### Minimum optical phonon frequency, band gap, volume per atom and density across crystals with the half-Heusler structure

The table lists the minimum optical phonon frequency, band gap, volume per atom and density of 6 crystals with the half-Heusler structure, calculated with SCAN in GPAW.

| crystal | min. optical phonon at Γ (cm⁻¹) | band gap (eV) | volume per atom (Å³) | density (g/cm³) |
|---|---|---|---|---|
| HfNiSi | 247.7 | 0.91 | 15.7 | 9.38 |
| HfNiGe | 202.1 | 0.75 | 16.1 | 10.65 |
| ZrPtGe | 181.1 | 1.48 | 19.1 | 10.42 |
| KNaSe | 125.2 | 2.55 | 31.9 | 2.45 |
| RbNaSe | 92.9 | 2.25 | 35.6 | 2.91 |
| CsNaSe | 79.5 | 1.93 | 40.3 | 3.23 |

Ranking by minimum optical phonon frequency gives the exact reverse of ranking by volume per atom, without exception.